## Calculated band gap and effective electron mass of crystals that contain sulfur

Listed here are band gap and effective electron mass for 10 crystals that contain sulfur. They were obtained from calculations with GPAW at the PBE level. The calculations were performed on structures previously relaxed with PBEsol. Mean atomic masses follow from the formula of each crystal and are not results of the calculations.

```
crystal     structure  band gap (eV)  mean atomic mass (u)  electron mass (mₑ)
BeHg3S4         P-43m          0.481                  92.4               0.087
HfZnCu2S4         I-4          1.279                  62.4               0.569
AlGaAg2S4         I-4          1.480                  55.1               0.186
Cd2SeS             Pm          0.810                  84.0               0.095
Y2MoGeS8        I-4m2          0.708                  50.2               0.528
GeSeS      I2_12_12_1          1.679                  61.2               0.519
ZnCdSeS          Pmm2          1.019                  72.2               0.112
PtSnS4           Imma          0.777                  73.7               0.457
Li5AgSO2       P4/mmm          2.567                  23.0               0.761
Zn2SnS3          P3m1          0.449                  57.6               0.646
```

A higher mean atomic mass mostly goes with a smaller effective electron mass in this set. HfZnCu2S4 and AlGaAg2S4 do not follow this tendency. HfZnCu2S4 has the higher mean atomic mass (62.4 u against 55.1 u), but its effective electron mass (0.569 mₑ) is larger than that of AlGaAg2S4 (0.186 mₑ).